Below are formation energy and density of states near the Fermi level for 9 crystals that contain copper. These are calculated values, obtained with PBE in VASP. The atomic mass column is taken from the formula. It was not calculated.

| crystal | structure | mean atomic mass (u) | formation energy (eV/atom) | DOS within 0.2 eV of the Fermi level (states/eV per atom) |
|---|---|---|---|---|
| Sr2CuO3 | Immm | 47.8 | -2.095 | 0.1 |
| Al6Cu2Rh | C2/m | 43.5 | -0.269 | 0.3 |
| TiGaNiCu | P4mm | 60.0 | -0.268 | 0.5 |
| Al7Cu | R-3m | 31.6 | -0.036 | 0.4 |
| CuAu5 | R32 | 174.7 | 0.002 | 0.3 |
| In2Cu3Ag3 | Pm | 93.0 | 0.029 | 0.3 |
| Ni3Cu2Sn2 | C2/m | 77.2 | 0.071 | 0.6 |
| CuW3 | P2/m | 153.8 | 0.302 | 0.7 |
| Cu3TeC | Amm2 | 66.0 | 0.604 | 0.5 |

- The density of states near the Fermi level and the formation energy tend to increase together in this table.
- TiGaNiCu and In2Cu3Ag3 go against this tendency. TiGaNiCu has the higher density of states near the Fermi level of the two (0.5 states/eV per atom against 0.3 states/eV per atom). Yet its formation energy is lower: -0.268 eV/atom against 0.029 eV/atom.
- For Cu3TeC the formation energy is 0.604 eV/atom, the highest value here. For Sr2CuO3 it is -2.095 eV/atom, the lowest value.